Here we look at 9 crystals of space group Cm. Their effective hole mass and band gap were calculated in CP2K with PBE, and the table below shows the results. The structures entering these calculations come from an earlier relaxation with PBE+D3(BJ).

| crystal | hole mass (mₑ) | band gap (eV) |
|---|---|---|
| HfSn3Se3S5 | 0.4 | 0.309 |
| WMoO4 | 0.5 | 0.811 |
| ZrHf2SeS5 | 0.6 | 0.722 |
| WMo3S8 | 0.7 | 0.798 |
| Mo4SeS7 | 0.7 | 0.745 |
| WMo3Se3S5 | 0.8 | 0.758 |
| Sb2AsPS6 | 0.8 | 1.167 |
| W2MoTeS5 | 0.8 | 0.843 |
| W2Mo2Te3S5 | 1.1 | 1.034 |

On the whole, the band gap rises along with the effective hole mass: where the effective hole mass is larger, the band gap is usually larger too. You can see an exception in Mo4SeS7 and WMoO4: Mo4SeS7 has the larger effective hole mass of the two, 0.7 mₑ compared with 0.5 mₑ, and still its band gap (0.745 eV) is smaller than that of WMoO4 (0.811 eV). For the 4 crystals in the table that contain selenium, the band gap averages 0.633 eV. The other crystals have a mean band gap of 0.931 eV. The band gap is largest for Sb2AsPS6, at 1.167 eV, and smallest for HfSn3Se3S5, at 0.309 eV.

As is usual for PBE, the calculated band gaps tend to be smaller than the measured ones.